Calculated here with PET-MAD-S 1.6 in UPET: minimum optical phonon frequency, maximum zone-centre phonon frequency without LO shift and mean nearest-neighbour distance of 12 crystals of three elements, one row per crystal. For reference, the mean atomic mass is read off the formula rather than calculated.

```
crystal	structure	mean atomic mass (u)	min. optical phonon at Γ (cm⁻¹)	max. phonon at Γ, no LO shift (cm⁻¹)	mean nearest-neighbour distance (Å)
Al2GaCl9	P-3m1	36.9	-88	401	2.331
Ba2PdH6	Cmce	43.0	57	1788	2.079
NaSiSn	P4/nmm	56.6	79	264	2.868
CaCuAs	P-62m	59.5	83	285	2.739
Rb4PF	P-6m2	65.3	-93	191	3.311
Ag2BrF	P4/mmm	78.7	-61	205	2.605
Hf5CN4	C2/m	96.0	108	609	2.248
In2TeS	Ima2	97.3	-37	296	2.808
LaAu2Si2	I4/mmm	117.8	49	477	2.635
Ta2GaMo	Heusler	131.9	101	203	2.764
InAuSn3	Cc	133.6	36	136	2.870
Ta2CdMo	Heusler	142.6	104	192	2.839
```

Range of maximum zone-centre phonon frequency without LO shift: from 136 cm⁻¹ for InAuSn3 up to 1788 cm⁻¹ for Ba2PdH6. On the whole, mean nearest-neighbour distance and maximum zone-centre phonon frequency without LO shift move in opposite directions. Where the mean nearest-neighbour distance is larger, the maximum zone-centre phonon frequency without LO shift is mostly lower. Compared with Ag2BrF, In2TeS has a larger mean nearest-neighbour distance, 2.808 Å against 2.605 Å, and nevertheless a higher maximum zone-centre phonon frequency without LO shift, 296 cm⁻¹ against 205 cm⁻¹. Imaginary frequencies are written as negative numbers in the phonon table. Any one of them shows that the structure is unstable in this form.